### Crystals of space group P6_3mc that contain germanium: formation energy, lattice parameter c and basal-plane product of resistivity and mean free path

For 6 crystals of space group P6_3mc that contain germanium we calculated the formation energy, lattice parameter c and basal-plane product of resistivity and mean free path with PBEsol in VASP, and the table collects those values.

| crystal | formation energy (eV/atom) | c (Å) | basal-plane product of resistivity and mean free path (×10⁻¹⁶ Ω m²) |
|---|---|---|---|
| LiZnGe | −0.21 | 6.0920 | 17.582 |
| HfNiGe | −0.80 | 6.4004 | 40.682 |
| ZrNiGe | −0.85 | 6.4849 | 43.376 |
| NbNiGe | −0.48 | 5.9022 | 63.075 |
| LuAuGe | −0.81 | 7.0257 | 67.382 |
| TaNiGe | −0.40 | 5.8815 | 72.099 |

So here the lattice parameter c doesn't follow the basal-plane product of resistivity and mean free path in any obvious way. The basal-plane product of resistivity and mean free path spans from 17.582 ×10⁻¹⁶ Ω m² for LiZnGe up to 72.099 ×10⁻¹⁶ Ω m² for TaNiGe.